Below are the density, formation energy and volume per atom of 12 crystals of space group Pmmn. These were computed, not measured. We used PBEsol as run in VASP.

| crystal | density (g/cm³) | formation energy (eV/atom) | volume per atom (Å³) |
|---|---|---|---|
| InAlN2 | 6.72 | −0.489 | 10.5 |
| HfNb3Ge4 | 9.20 | −0.351 | 16.9 |
| PtIr3 | 22.40 | 0.048 | 14.3 |
| Au3Pd | 17.71 | −0.070 | 16.3 |
| NbNi3 | 9.40 | −0.333 | 11.9 |
| Cu2SnBi | 9.21 | 0.163 | 20.5 |
| ZnCuO2 | 7.04 | −0.888 | 9.5 |
| Cs3AuGe4 | 5.24 | −0.294 | 35.1 |
| V2O5 | 3.45 | −2.344 | 12.5 |
| MgPbS2 | 5.64 | −0.951 | 21.7 |
| GaInN2 | 6.84 | −0.108 | 12.9 |
| FeNi3 | 9.10 | −0.065 | 10.6 |

A higher density generally went with a higher formation energy. This was a tendency, not a strict rule. An exception appeared with ZnCuO2. Its density of 7.04 g/cm³ exceeded the 5.24 g/cm³ of Cs3AuGe4. Its formation energy of −0.888 eV/atom was nonetheless lower than that of Cs3AuGe4, which was −0.294 eV/atom. The formation energy ranged from −2.344 eV/atom for V2O5 to 0.163 eV/atom for Cu2SnBi.